## Crystals that contain indium, calculated volume per atom, density and formation energy

Calculated volume per atom, density and formation energy for 15 crystals that contain indium. Method PBE, program VASP. Mean atomic mass is not a calculated result. It follows from the formula.

| crystal | volume per atom (Å³) | density (g/cm³) | mean atomic mass (u) | formation energy (eV/atom) |
|---|---|---|---|---|
| GaInP6O18 (P1) | 13.209 | 3.183 | 25 | -2.087 |
| Al3InAs2N2 (Pm) | 17.834 | 4.348 | 47 | -0.397 |
| Al4In4Sb4AsP3 (R3m) | 28.624 | 4.431 | 76 | -0.224 |
| Al2In3As4P (R3m) | 26.436 | 4.580 | 73 | -0.325 |
| InBTeF4 (F-43m) | 16.324 | 4.784 | 47 | -1.927 |
| GaInAsP (Pc) | 24.952 | 4.832 | 73 | -0.290 |
| Al2In3Sb5 (C2) | 33.751 | 4.955 | 101 | -0.139 |
| Li2InFeO4 (I-4m2) | 10.355 | 4.982 | 31 | -1.619 |
| Ga3InSb3P (R3m) | 29.049 | 5.146 | 90 | -0.149 |
| GaIn5Sb6 (Pm) | 35.416 | 5.370 | 115 | -0.120 |
| ScAlIn2O4 (P-3m1) | 13.490 | 5.625 | 46 | -2.251 |
| Al2GaIn3N6 (P3m1) | 13.478 | 5.669 | 46 | -0.392 |
| AlGa4In3O12 (P-3m1) | 11.536 | 6.062 | 42 | -1.827 |
| BaSr3Ta2In2O12 (I4mm) | 14.357 | 6.846 | 59 | -2.599 |
| InAg3 (C2/m) | 19.430 | 9.367 | 110 | -0.005 |

Crystals with a higher mean atomic mass mostly have a larger volume per atom as well. Exception: InAg3 has the higher mean atomic mass (110 u vs 76 u for Al4In4Sb4AsP3), but its volume per atom is smaller (19.430 Å³ vs 28.624 Å³). The 4 crystals that contain antimony average 31.710 Å³ in volume per atom. The others average 16.491 Å³.